Below are the Young's modulus, density, volume per atom and elastic constant C13 of 12 crystals that contain hydrogen. All values were calculated with PBEsol in VASP.

| crystal | structure | Young's modulus (GPa) | density (g/cm³) | volume per atom (Å³) | C13 (GPa) |
|---|---|---|---|---|---|
| Rb2PtH4 | I4/mmm | 18.47 | 4.3 | 20.3 | 11.6 |
| SrHCl | P6_3/mmc | 63.24 | 3.6 | 19.3 | 23.7 |
| Ca2AsH | P4/mmm | 80.70 | 3.0 | 21.3 | 11.9 |
| K2CaH4 | I4/mmm | 35.73 | 1.5 | 19.1 | 9.7 |
| VSnH | P-6m2 | 180.13 | 7.7 | 12.3 | 112.0 |
| Zn2AsH | P4/mmm | 72.45 | 6.1 | 14.0 | 57.8 |
| K4NiPtH4 | P4/mmm | 27.25 | 3.5 | 19.4 | 7.9 |
| Sc3GaH12 | R-3m | 21.18 | 1.4 | 15.8 | 7.1 |
| KHF2 | I4/mcm | 38.29 | 2.4 | 13.3 | 15.2 |
| GaIn3H12 | R-3m | 52.36 | 2.8 | 15.5 | 9.7 |
| CdAgHCO3 | P-6m2 | 32.93 | 5.6 | 11.9 | 52.0 |
| CsKHCl | P4mm | 15.95 | 2.6 | 32.9 | 6.8 |

Crystals with a higher Young's modulus mostly have a higher elastic constant C13 as well. Ca2AsH goes against this tendency: its Young's modulus is higher than that of CdAgHCO3 (80.70 GPa against 32.93 GPa), yet its elastic constant C13 is lower (11.9 GPa against 52.0 GPa). Another exception is found for K4NiPtH4. With 27.25 GPa, its Young's modulus is higher than the 18.47 GPa of Rb2PtH4, but its elastic constant C13 (7.9 GPa) is lower than that of Rb2PtH4 (11.6 GPa). Among these crystals, the Young's modulus is highest for VSnH (180.13 GPa) and lowest for CsKHCl (15.95 GPa).